Below are the density and lattice parameter a of 11 crystals of space group P4/mmm that contain sulfur. All values were calculated with LDA, using Quantum ESPRESSO.

\begin{tabular}{lrr}
\hline
crystal & density (g/cm³) & a (Å) \\
\hline
RbCu4S3 & 5.5 & 3.79 \\
SrGaSO2 & 5.1 & 3.97 \\
NaTaSO2 & 6.0 & 3.89 \\
ZnSnS2 & 5.8 & 4.63 \\
SrFeSO2 & 5.2 & 3.87 \\
TlCu4S3 & 7.2 & 3.71 \\
SrZrSO2 & 4.7 & 4.10 \\
Cd2SeS & 6.8 & 3.86 \\
Pb2SeS & 8.3 & 4.20 \\
KCu4S3 & 5.1 & 3.76 \\
TaSF2 & 5.6 & 4.01 \\
\hline
\end{tabular}

In this table, the density and the lattice parameter a show no clear relation. The lattice parameter a ranges from 3.71 Å for TlCu4S3 to 4.63 Å for ZnSnS2. Volumes obtained with LDA are as a rule slightly smaller than measured, which makes the densities slightly too high.